We calculated the defect formation energy, outward shift of the neighbours and maximum shift of a host atom for 18 antimony vacancies with PET-OMat-S+D3(BJ) in UPET, and the results are listed below.

```
crystal,crystal structure,defect,defect formation energy (eV),mean outward shift of neighbours (Å),max. shift of a host atom (Å)
ZrCdSb2,P3m1,"Sb vacancy (8-fold site), cell of 35 atoms",1.29,-0.30,0.810
BiSbN2F2,C2/c,"Sb vacancy, cell of 23 atoms",7.86,0.36,0.785
Ga3SbAs2,P3m1,"Sb vacancy, cell of 23 atoms",2.27,-0.22,0.736
Al2GaSb2As,Imm2,"Sb vacancy, cell of 29 atoms",2.96,-0.32,0.674
InSb,zinc blende,"Sb vacancy, cell of 31 atoms",2.08,-0.41,0.593
GaSb,zinc blende,"Sb vacancy, cell of 31 atoms",2.70,-0.57,0.567
Sb2Te2S,R3m,"Sb vacancy (3-fold site), cell of 34 atoms",1.09,0.30,0.343
Sb6Te8S,C2/m,"Sb vacancy (next to 2 S and 4 Te), cell of 29 atoms",1.22,0.07,0.342
BiSbS3,P2_1/m,"Sb vacancy, cell of 29 atoms",2.60,0.08,0.261
BiSb3Te3Se3,R3m,"Sb vacancy (site 2 of 3), cell of 29 atoms",1.66,-0.09,0.255
NaSbO3,R-3,"Sb vacancy, cell of 39 atoms",12.96,0.21,0.237
Sb6Te7Se2,C2/m,"Sb vacancy (site 2 of 2), cell of 29 atoms",1.33,-0.01,0.174
Bi2Sb4Te7Se2,Cm,"Sb vacancy (site 3 of 4), cell of 29 atoms",1.59,-0.06,0.173
Bi2SbTe3,P3m1,"Sb vacancy (site 2 of 2), cell of 35 atoms",0.91,0.00,0.171
Sb2Te3,R-3m,"Sb vacancy, +2% biaxial strain in the (0001) plane, cell of 34 atoms",0.77,-0.02,0.158
Y3Au3Sb4,I-43d,"Sb vacancy, cell of 39 atoms",2.51,-0.13,0.134
NaSbTe2,R-3m,"Sb vacancy, cell of 27 atoms",2.43,-0.05,0.084
Y4Bi3Sb,Pm-3m,"Sb vacancy, cell of 31 atoms",3.54,0.07,0.072
```

Knowing the outward shift of the neighbours of a crystal here does not tell you much about its maximum shift of a host atom. The largest outward shift of the neighbours belongs to the Sb vacancy in BiSbN2F2 (0.36 Å), and the smallest to the Sb vacancy in GaSb (-0.57 Å). Averaged over the 3 crystals that contain gallium, the outward shift of the neighbours is -0.37 Å. Over all the others, it is 0.00 Å. The defect energies are for neutral defects, with atoms exchanged with the pure elements.